## Calculated minimum direct gaps for crystals with the rock-salt structure

We use FLEUR MaX-R8.1 to calculate, with PBEsol, the minimum direct gaps of 7 crystals with the rock-salt structure. The table collects the results. The structures come from an earlier relaxation with r2SCAN. The column of mean atomic mass needs no calculation. We read it off the formula.

| crystal | minimum direct gap (eV) | mean atomic mass (u) |
|---|---|---|
| BeO | 8.54 | 13 |
| LiF | 9.22 | 13 |
| MgO | 4.75 | 20 |
| CaO | 3.93 | 28 |
| SrO | 3.30 | 52 |
| SrSe | 2.71 | 83 |
| BaSe | 2.15 | 108 |

The minimum direct gap and the mean atomic mass mostly move in opposite directions in this table. The minimum direct gap is largest for LiF and smallest for BaSe: 9.22 eV against 2.15 eV.